We report the density of states near the Fermi level and maximum atomic spin moment of 13 crystals of space group P-6m2 that contain tellurium, calculated at the LDA level with GPAW. We used structures previously relaxed at the PBE+D3(BJ) level. Mean atomic masses are taken from the chemical formulas rather than from the calculations.

```
crystal    DOS within 0.2 eV of the Fermi level (states/eV per atom)  max. spin moment of an atom (μB)  mean atomic mass (u)
TiMoTe2S2                                                        0.7                              0.00                 77.19
ReTeS                                                            0.9                              0.00                115.29
ReTeSe                                                           1.0                              0.00                130.93
TiTeS                                                            0.8                              0.00                 69.18
TiWTe2S2                                                         0.6                              0.00                 91.84
ReMoTe4                                                          0.6                              0.00                132.09
TiReTe2S2                                                        0.8                              0.07                 92.23
ZrReTe2S2                                                        0.9                              0.17                 99.46
VGaTe4                                                           0.9                              0.42                105.18
VBiTe4                                                           0.7                              0.57                128.39
ScVTe2Se2                                                        0.7                              0.58                 84.84
VAlTe4                                                           0.7                              0.70                 98.05
ScVTe4                                                           0.7                              0.79                101.05
```

No clear trend links the maximum atomic spin moment to the density of states near the Fermi level within this table.